### Density and formation energy for crystals that contain silicon

Below are the density and formation energy of 6 crystals that contain silicon, as calculated using PBEsol in GPAW. It should be borne in mind that some of these crystals exist only on paper, and the calculations do not establish whether all of them can be made.

| crystal | density (g/cm³) | formation energy (eV/atom) |
|---|---|---|
| SiGe (I2_12_12_1) | 3.9 | 0.01 |
| GaInCdSiAs4 (I-4) | 5.3 | -0.17 |
| TaSiGe (I4mm) | 10.3 | -0.38 |
| Zr4W3MoSi8 (Pm) | 8.2 | -0.49 |
| HfTi2TaSi4 (Pmmm) | 7.7 | -0.49 |
| Hf6AlSiC4 (P-6m2) | 11.1 | -0.88 |

For density, the extremes are Hf6AlSiC4 at 11.1 g/cm³ and SiGe at 3.9 g/cm³, the former being the highest and the latter the lowest in the table. On the whole, crystals with a higher formation energy have a lower density. This does not hold for every pair. TaSiGe has the higher formation energy (-0.38 eV/atom against -0.49 eV/atom for HfTi2TaSi4), yet its density is higher: 10.3 g/cm³ against 7.7 g/cm³.